### Crystals of space group Amm2: calculated band gaps

For 10 crystals of space group Amm2, band gaps were computed using PBE0 in VASP, and the results are collected below. Geometries come from an earlier relaxation with PBEsol. Mean atomic mass follows from the chemical formula alone and is given for comparison.

```
crystal     band gap (eV)  mean atomic mass (u)
HfTiPb2O6           4.096                    74
Pb5TeSe2S2          1.252                   139
NbSn2SbO6           2.554                    55
ZrTiPb2O6           4.040                    65
KLaHf2O6            5.851                    63
CsPbCl3             3.652                    89
KLaTi2O6            4.033                    37
Li6SbAs             1.730                    30
NbPb2SbO6           3.600                    73
Si7Ge               1.796                    34
```

The band gap ranges from 1.252 eV for Pb5TeSe2S2 to 5.851 eV for KLaHf2O6. No clear relation between band gap and mean atomic mass shows up in this table. Averaged over the 6 crystals that contain oxygen, the band gap is 4.029 eV, against 2.107 eV for the rest.